**Density of states near the Fermi level and maximum atomic spin moment of point defects in crystals that contain molybdenum**

The following table gives the density of states near the Fermi level and maximum atomic spin moment for 6 point defects in crystals that contain molybdenum. Every entry is the result of an r2SCAN calculation performed with the unnamed code. Before these calculations, I relaxed the structures with a different method, rVV10.

| crystal | crystal structure | defect | DOS within 0.4 eV of the Fermi level (states/eV per atom) | max. spin moment of an atom (μB) |
|---|---|---|---|---|
| NbMoTe4 | P-6m2 | Fe-doped, cell of 24 atoms | 0.5 | 2.76 |
| ZrMo3Te8 | Pm | Fe-doped, cell of 24 atoms | 0.6 | 2.67 |
| NbMoSe4 | Pmma | 25% Fe | 0.4 | 2.61 |
| NbVMo2S8 | P-6m2 | V interstitial, cell of 37 atoms | 0.3 | 1.86 |
| TiMoTe4 | P-6m2 | 25% V | 0.3 | 1.62 |
| VMoTe3S | P3m1 | As-doped, cell of 24 atoms | 0.3 | 1.22 |

I find that density of states near the Fermi level and maximum atomic spin moment tend to rise together: where the density of states near the Fermi level is higher, the maximum atomic spin moment is usually larger as well. A counterexample: Fe-doped ZrMo3Te8 (density of states near the Fermi level 0.6 states/eV per atom, maximum atomic spin moment 2.67 μB) and Fe-doped NbMoTe4 (density of states near the Fermi level 0.5 states/eV per atom, maximum atomic spin moment 2.76 μB). The density of states near the Fermi level of Fe-doped ZrMo3Te8 is higher, yet its maximum atomic spin moment is smaller. No crystal in the table exceeds Fe-doped NbMoTe4 in maximum atomic spin moment (2.76 μB), and none falls below As-doped VMoTe3S (1.22 μB). Averaged over the 3 crystals that contain niobium, the maximum atomic spin moment is 2.41 μB. For the remaining crystals the mean is 1.84 μB.